The table covers 10 crystals that contain indium. Their band gap, effective hole mass and effective electron mass were not measured but calculated, using optB88-vdW as implemented in VASP. The crystal structures had been relaxed with r2SCAN before these calculations. The mean atomic mass was worked out from the formula and was not part of the computed results.

| crystal | structure | band gap (eV) | hole mass (mₑ) | electron mass (mₑ) | mean atomic mass (u) |
|---|---|---|---|---|---|
| ScAl2InO6 | Cm | 2.760 | 2.18 | 0.4 | 31 |
| Li2GaInS4 | I-4 | 2.534 | 0.66 | 0.3 | 41 |
| ScAl4GaIn2O12 | P1 | 2.458 | 6.09 | 0.4 | 32 |
| Na2GaInS4 | I-4 | 2.232 | 0.66 | 0.3 | 45 |
| K2GaInS4 | I-4 | 2.160 | 0.78 | 0.3 | 49 |
| Li2In2SeS3 | C2 | 1.960 | 0.57 | 0.3 | 52 |
| AlIn2N3 | Immm | 0.974 | 0.54 | 0.1 | 50 |
| Ga2InP3 | P3m1 | 0.843 | 0.19 | 0.1 | 58 |
| Ga3In2N5 | I-4m2 | 0.542 | 0.18 | 0.1 | 51 |
| AlIn3N4 | Pm | 0.406 | 0.19 | 0.1 | 53 |

At the two ends of the range of band gap stood ScAl2InO6 with 2.760 eV and AlIn3N4 with 0.406 eV. Where the mean atomic mass was higher, the band gap was mostly smaller. Not every pair followed it. Li2GaInS4 had a higher mean atomic mass than ScAl4GaIn2O12 (41 u against 32 u), but a band gap of 2.534 eV, which was larger than the 2.458 eV of ScAl4GaIn2O12.